# Width of the top valence band and band gap of crystals that contain silicon

The table holds calculated width of the top valence band and band gap for 9 crystals that contain silicon. The method was PBE, and the program was the unnamed code. The mean atomic mass is not a calculated result. It follows from the formula.

| crystal | structure | mean atomic mass (u) | top valence band width (eV) | band gap (eV) |
|---|---|---|---|---|
| SiC | zinc blende | 20 | 4.6 | 1.4 |
| SiC | Pnma | 20 | 2.1 | 2.5 |
| Mg2Si | Fm-3m | 26 | 2.6 | 0.2 |
| ZnSiP2 | chalcopyrite | 39 | 1.2 | 1.4 |
| SiO2 | P3_221 | 20 | 0.6 | 5.7 |
| CaAlSiH | P3m1 | 24 | 2.1 | 0.4 |
| CdSiP2 | chalcopyrite | 51 | 0.8 | 1.4 |
| SiO2 | P3_121 | 20 | 0.6 | 5.7 |
| Si3N4 | P6_3/m | 20 | 1.3 | 4.2 |

There is a trend. A larger width of the top valence band tends to go with a smaller band gap. SiC (zinc blende) has a larger width of the top valence band than CaAlSiH (4.6 eV against 2.1 eV). Yet its band gap is larger: 1.4 eV against 0.4 eV.

Band gaps calculated with PBE are usually smaller than measured ones.